## Calculated Poisson's ratio, Young's modulus, minimum optical phonon frequency and elastic constant C33 of crystals that contain antimony

Below are PET-OMAD-S values of Poisson's ratio, Young's modulus, minimum optical phonon frequency and elastic constant C33 for 14 crystals that contain antimony, all calculated with UPET.

| crystal | structure | Poisson's ratio | Young's modulus (GPa) | min. optical phonon at Γ (cm⁻¹) | C33 (GPa) |
|---|---|---|---|---|---|
| B3SbAs2 | I-4m2 | 0.20 | 213.43 | 122.26 | 220.7 |
| ZnSiSb2 | I-42d | 0.25 | 76.02 | 60.18 | 77.8 |
| Al2Ga2SbAs3 | P-4m2 | 0.26 | 84.18 | 59.99 | 90.3 |
| Al3Ga2BSb6 | P3m1 | 0.27 | 73.44 | 28.95 | 121.2 |
| GaInSb2 | P-4m2 | 0.27 | 57.87 | 44.15 | 64.5 |
| Ga2SbP | P3m1 | 0.28 | 80.48 | 51.89 | 136.2 |
| AlIn4Sb5 | I-4m2 | 0.29 | 54.13 | 36.36 | 63.0 |
| AlInSbAs | P3m1 | 0.29 | 64.49 | 43.13 | 99.9 |
| KSbO3 | R-3 | 0.29 | 83.45 | 128.47 | 84.0 |
| GaIn2SbAs2 | I-4m2 | 0.30 | 59.13 | 39.92 | 70.6 |
| In5Sb2P3 | I-4m2 | 0.31 | 59.71 | 33.87 | 71.9 |
| NaPt4Sb2 | R-3m | 0.39 | 44.35 | 44.59 | 43.1 |
| ScAlSb2 | R3m | 0.42 | 21.22 | 29.71 | 89.5 |
| InCuAu2Sb | P3m1 | 0.44 | 30.60 | 43.47 | 130.2 |

- InCuAu2Sb has the highest Poisson's ratio (0.44) and B3SbAs2 the lowest Poisson's ratio (0.20).
- Across the table, a higher Poisson's ratio generally occurs with a lower Young's modulus.
- KSbO3 runs against this trend: its Poisson's ratio is higher than that of GaInSb2 (0.29 against 0.27), yet its Young's modulus is higher (83.45 GPa against 57.87 GPa).
- A further departure occurs for In5Sb2P3 and AlIn4Sb5: although In5Sb2P3 has a higher Poisson's ratio (0.31 versus 0.29), its Young's modulus (59.71 GPa) is higher than that of AlIn4Sb5 (54.13 GPa).
- Averaged over the 4 crystals that contain arsenic, the Poisson's ratio is 0.26, against 0.32 for the rest.